Below are the lattice parameter c, lattice parameter b and Fermi velocity of 8 crystals of space group P2/m that contain tungsten. The values come from PBEsol calculations done in VASP 6.6.1, not from measurement.

| crystal | c (Å) | b (Å) | mean Fermi velocity (×10⁵ m/s) |
|---|---|---|---|
| Nb3W | 5.38 | 4.59 | 4.8 |
| TaNbW2 | 5.31 | 4.52 | 5.9 |
| AgW3 | 5.37 | 4.51 | 3.8 |
| TaW3 | 5.27 | 4.50 | 7.8 |
| NbW3 | 5.28 | 4.50 | 7.9 |
| TaWMo2 | 5.26 | 4.46 | 7.6 |
| WMo3 | 5.20 | 4.43 | 7.2 |
| Ti3W | 5.33 | 4.42 | 2.3 |

- The highest Fermi velocity belongs to NbW3, at 7.9 ×10⁵ m/s. The lowest belongs to Ti3W, at 2.3 ×10⁵ m/s.
- In most cases, the crystal with the higher Fermi velocity has the smaller lattice parameter c.
- An example that does not fit is NbW3, whose Fermi velocity (7.9 ×10⁵ m/s) is higher than that of WMo3 (7.2 ×10⁵ m/s), although its lattice parameter c (5.28 Å) is larger than that of WMo3 (5.20 Å).